## Table of mean nearest-neighbour distance, density of states near the Fermi level, energy above the bulk and work function for single layers

Below are 9 single layers. We calculated their mean nearest-neighbour distance, density of states near the Fermi level, energy above the bulk and work function with LDA, using CP2K.

```
crystal	mean nearest-neighbour distance (Å)	DOS within 0.2 eV of the Fermi level (states/eV per atom)	energy above the bulk (J/m²)	work function (eV)
LaBr2	2.998	1.3	0.150	4.5
AgF2	2.070	0.8	0.637	7.4
FeS	2.131	0.5	0.275	4.8
SiTe2	2.693	0.4	0.196	5.0
MoSO	2.228	0.4	0.330	5.4
MoSnS4	2.431	0.3	0.433	6.0
ZrTe2	2.865	0.3	0.307	5.1
TiSe2	2.515	0.3	0.302	5.4
ZrCl	2.586	0.3	0.204	4.1
```

ZrCl has the smallest work function of all entries. AgF2 has the largest work function. Crystals with a larger work function tend to have a higher energy above the bulk as well. Compare LaBr2 (work function 4.5 eV, energy above the bulk 0.150 J/m²) with ZrCl (work function 4.1 eV, energy above the bulk 0.204 J/m²). LaBr2 has the larger work function, yet the lower energy above the bulk.